### Computed density and volume per atom across crystals that contain thulium

The table below lists the density and volume per atom of 18 crystals that contain thulium. All values were calculated with PBE in VASP.

```
crystal,structure,density (g/cm³),volume per atom (Å³)
TmOsH,P4/mmm,14.41,13.8
TmOsH,P4/nmm,12.39,16.1
TmH,C2/m,9.89,14.3
TmHgCl,P4/nmm,9.47,23.7
TmAuB3,R-3c,9.28,14.3
TmH,Fd-3m,7.18,19.7
Tm3ZrO,P6/mmm,6.77,30.1
Tm2MgC2,P6mm,6.09,21.1
Tm2I3,Pm-3m,5.74,41.6
LiTmH4,Pmmm,5.58,8.9
NaTmI4,P4/mmm,5.03,38.5
LiTmH4,Pmn2_1,5.02,9.9
TmI4,I4/mmm,4.88,46.1
NaTmI4,F-43m,4.63,41.8
KTmI4,P1,4.18,47.4
Tm2I3,P4/mmm,4.17,57.2
KTmI4,P4/mmm,2.79,70.9
KTmI4,I4/mmm,2.73,72.5
```

No crystal here exceeds TmOsH (P4/mmm) in density, which reaches 14.41 g/cm³, and none falls below KTmI4 (I4/mmm), which comes to 2.73 g/cm³. In most pairs of crystals, the one with the larger volume per atom has the lower density. TmHgCl and LiTmH4 (Pmn2_1) go against this tendency: TmHgCl has the larger volume per atom (23.7 Å³ against 9.9 Å³), yet its density is higher, 9.47 g/cm³ against 5.02 g/cm³. Why is TmHgCl denser than LiTmH4 (Pmn2_1) when its volume per atom is larger? Its atoms are heavier on average, at 135 u against 30 u.